Using GPAW 26.7.0 with PBE, volume per atom and density were calculated for 13 crystals that contain carbon. The table gives the results.

| crystal | structure | volume per atom (Å³) | density (g/cm³) |
|---|---|---|---|
| Ge2Se6C | C222 | 30.9 | 3.76 |
| K2PtC2 | P-3m1 | 24.3 | 4.05 |
| Ca4Si6BC | R3 | 18.3 | 2.65 |
| Si2GeSnC2 | I-4m2 | 15.8 | 4.76 |
| Si3GeSnC3 | Pm | 14.3 | 4.52 |
| Ti6Si2C | P-62m | 14.2 | 4.61 |
| TaNb2WC2 | P3m1 | 13.7 | 11.64 |
| BaFeCO2 | P4/mmm | 13.0 | 6.04 |
| ZrHf2C3 | Immm | 12.8 | 10.51 |
| Cr4AlGaC2 | P-6m2 | 11.1 | 6.13 |
| WC | WC type | 10.5 | 15.47 |
| YFeNi4C8 | F-43m | 10.5 | 5.39 |
| OsBC | P-6m2 | 9.4 | 12.58 |

At 30.9 Å³, the volume per atom of Ge2Se6C is the largest in the set, while OsBC sits at the bottom with 9.4 Å³. Crystals with a larger volume per atom mostly have a lower density, though not in every case. TaNb2WC2 and YFeNi4C8 go against this: TaNb2WC2 has the larger volume per atom (13.7 Å³ against 10.5 Å³), yet its density is higher, 11.64 g/cm³ against 5.39 g/cm³. TaNb2WC2 is denser than YFeNi4C8 although its volume per atom is larger. Its atoms are heavier on average, 95.8 u against 34.0 u, and that accounts for it, since density is mean atomic mass over volume per atom. Splitting the table, the 3 crystals that contain germanium give a mean volume per atom of 20.3 Å³, and the remaining ones 13.8 Å³. Volumes from PBE are usually a little larger than measured. Densities are therefore slightly low. Calculations of this kind do not show whether all of these crystals can be made. Some exist only on paper.